Below are 6 crystals that contain iridium. Their shear modulus, density, longitudinal speed of sound and Debye temperature were calculated using HSE06 as implemented in the unnamed plane-wave code.

```json
[
  {"crystal": "TiAl5Ir", "structure": "P4/mmm", "shear modulus (GPa)": 71.6, "density (g/cm³)": 5.52, "longitudinal speed of sound (km/s)": 6.4, "elastic Debye temperature (K)": 472.15},
  {"crystal": "InIrO4", "structure": "I4_1md", "shear modulus (GPa)": 72.2, "density (g/cm³)": 8.83, "longitudinal speed of sound (km/s)": 6.0, "elastic Debye temperature (K)": 422.65},
  {"crystal": "LiCoIrSi", "structure": "F-43m", "shear modulus (GPa)": 135.9, "density (g/cm³)": 10.85, "longitudinal speed of sound (km/s)": 6.1, "elastic Debye temperature (K)": 526.63},
  {"crystal": "CoIr2Sn3", "structure": "Cmmm", "shear modulus (GPa)": 86.6, "density (g/cm³)": 11.88, "longitudinal speed of sound (km/s)": 4.9, "elastic Debye temperature (K)": 337.83},
  {"crystal": "NbRhIr2", "structure": "P4/mmm", "shear modulus (GPa)": 216.4, "density (g/cm³)": 16.64, "longitudinal speed of sound (km/s)": 6.1, "elastic Debye temperature (K)": 488.18},
  {"crystal": "Ir3Ge", "structure": "I4/mcm", "shear modulus (GPa)": 137.8, "density (g/cm³)": 19.15, "longitudinal speed of sound (km/s)": 5.1, "elastic Debye temperature (K)": 370.06}
]
```

Of these crystals, Ir3Ge has the highest density, at 19.15 g/cm³, whilst TiAl5Ir has the lowest density, at 5.52 g/cm³. Crystals with a higher shear modulus tend to have a higher density as well.

One exception is LiCoIrSi, whose shear modulus of 135.9 GPa is higher than the 86.6 GPa of CoIr2Sn3, whilst its density, 10.85 g/cm³, is lower than 11.88 g/cm³. LiCoIrSi and Ir3Ge have nearly the same shear modulus (135.9 GPa and 137.8 GPa) but clearly different densities (10.85 g/cm³ and 19.15 g/cm³).